Here you will find calculated values of the density of states near the Fermi level, volume per atom and Fermi velocity for 10 crystals that contain gallium. The calculations were done with LAK in VASP 6.6.1.

```json
[
  {"crystal": "SrGa2", "structure": "P6/mmm", "DOS within 0.2 eV of the Fermi level (states/eV per atom)": 0.41, "volume per atom (Å³)": 26.585, "mean Fermi velocity (×10⁵ m/s)": 5.75},
  {"crystal": "YGa2", "structure": "P6/mmm", "DOS within 0.2 eV of the Fermi level (states/eV per atom)": 0.36, "volume per atom (Å³)": 21.526, "mean Fermi velocity (×10⁵ m/s)": 6.97},
  {"crystal": "HfGa", "structure": "WC type", "DOS within 0.2 eV of the Fermi level (states/eV per atom)": 0.95, "volume per atom (Å³)": 20.133, "mean Fermi velocity (×10⁵ m/s)": 4.14},
  {"crystal": "Ga2Au", "structure": "antifluorite", "DOS within 0.2 eV of the Fermi level (states/eV per atom)": 0.31, "volume per atom (Å³)": 20.030, "mean Fermi velocity (×10⁵ m/s)": 11.40},
  {"crystal": "Ga2Pd", "structure": "antifluorite", "DOS within 0.2 eV of the Fermi level (states/eV per atom)": 0.37, "volume per atom (Å³)": 18.367, "mean Fermi velocity (×10⁵ m/s)": 11.29},
  {"crystal": "Ga2Pt", "structure": "antifluorite", "DOS within 0.2 eV of the Fermi level (states/eV per atom)": 0.36, "volume per atom (Å³)": 18.027, "mean Fermi velocity (×10⁵ m/s)": 11.23},
  {"crystal": "GaSi", "structure": "I-4m2", "DOS within 0.2 eV of the Fermi level (states/eV per atom)": 0.40, "volume per atom (Å³)": 17.011, "mean Fermi velocity (×10⁵ m/s)": 11.69},
  {"crystal": "GaAuRe2", "structure": "P4/mmm", "DOS within 0.2 eV of the Fermi level (states/eV per atom)": 0.78, "volume per atom (Å³)": 15.464, "mean Fermi velocity (×10⁵ m/s)": 4.56},
  {"crystal": "Cr2Ga", "structure": "I4/mmm", "DOS within 0.2 eV of the Fermi level (states/eV per atom)": 0.74, "volume per atom (Å³)": 12.739, "mean Fermi velocity (×10⁵ m/s)": 3.19},
  {"crystal": "AlGaCo2", "structure": "P4/mmm", "DOS within 0.2 eV of the Fermi level (states/eV per atom)": 0.42, "volume per atom (Å³)": 11.740, "mean Fermi velocity (×10⁵ m/s)": 2.44}
]
```

There is a tendency, with some exceptions, for the density of states near the Fermi level to be lower in crystals where the Fermi velocity is higher. Compare GaSi with YGa2. Although GaSi has the higher Fermi velocity (11.69 ×10⁵ m/s, against 6.97 ×10⁵ m/s for YGa2), its density of states near the Fermi level of 0.40 states/eV per atom is higher than the 0.36 states/eV per atom of YGa2. The density of states near the Fermi level ranges from 0.31 states/eV per atom for Ga2Au to 0.95 states/eV per atom for HfGa.